# Estimated Vickers hardness and density of crystals of space group Cm that contain arsenic

Calculations with PET-OMat-S in UPET gave the estimated Vickers hardness and density of the 14 crystals of space group Cm that contain arsenic listed here.

| crystal | estimated Vickers hardness (GPa) | density (g/cm³) |
|---|---|---|
| In4SbAsP2 | 3.8 | 5.027 |
| Al4As3P | 6.3 | 3.307 |
| Al2In3As4P | 4.7 | 4.599 |
| Al3GaB2As4P2 | 7.6 | 3.865 |
| GaIn4Sb2As3 | 3.6 | 5.350 |
| Al5InSb4As2 | 4.4 | 4.261 |
| Al3Ga3Sb4As2 | 4.6 | 4.612 |
| Al2InB3As6 | 7.3 | 4.612 |
| AlGaSbAs | 4.9 | 4.553 |
| Al4GaAs5 | 6.0 | 3.886 |
| Al3Ga2Sb2As3 | 5.2 | 4.397 |
| Al2Ga2SbAs3 | 5.5 | 4.460 |
| Ga3SbAsP | 5.7 | 4.869 |
| Ga3In4Sb4As3 | 3.7 | 5.340 |

As a tendency, the estimated Vickers hardness was lower for crystals with a higher density. Against this tendency, the estimated Vickers hardness of Ga3SbAsP (5.7 GPa) was higher than that of Al5InSb4As2 (4.4 GPa), even though its density was higher (4.869 g/cm³ against 4.261 g/cm³). The highest density was found for GaIn4Sb2As3, at 5.350 g/cm³. The lowest density belonged to Al4As3P, at 3.307 g/cm³. The mean density was 4.255 g/cm³ for the 10 crystals that contain aluminium, and 5.146 g/cm³ for the rest. Al2In3As4P and Al2InB3As6 had nearly the same density (4.599 g/cm³ and 4.612 g/cm³), but their estimated Vickers hardness differed clearly (4.7 GPa against 7.3 GPa).